The table holds calculated transverse speed of sound, elastic constant C11 and longitudinal speed of sound for 9 crystals of two elements. The method was vdW-DF-cx, and the program was SIESTA.

| crystal | transverse speed of sound (km/s) | C11 (GPa) | longitudinal speed of sound (km/s) |
|---|---|---|---|
| YPb3 (Cu3Au type) | 1.07 | 60.8 | 2.6 |
| Mg2Pb (antifluorite) | 2.22 | 70.5 | 3.8 |
| VRu (CsCl type) | 2.86 | 333.7 | 6.3 |
| Mg2Sn (antifluorite) | 2.89 | 78.1 | 4.8 |
| Mg2Ge (antifluorite) | 3.79 | 112.8 | 6.0 |
| ZrN (rock salt) | 4.64 | 589.0 | 8.1 |
| TiO2 (rutile) | 4.77 | 259.2 | 9.2 |
| Mg2Si (antifluorite) | 4.87 | 121.3 | 7.9 |
| TiN (rock salt) | 6.03 | 629.1 | 10.1 |

Crystals with a higher transverse speed of sound mostly have a higher longitudinal speed of sound as well. Compare Mg2Sn and VRu. The transverse speed of sound is higher for Mg2Sn, 2.89 km/s against 2.86 km/s. Still, the longitudinal speed of sound of Mg2Sn is lower, 4.8 km/s against 6.3 km/s. The series Mg2Si 4.87 km/s, Mg2Ge 3.79 km/s, Mg2Sn 2.89 km/s, Mg2Pb 2.22 km/s changes one element down a group. The transverse speed of sound decreases at each step. The transverse speed of sound ranges from 1.07 km/s for YPb3 to 6.03 km/s for TiN.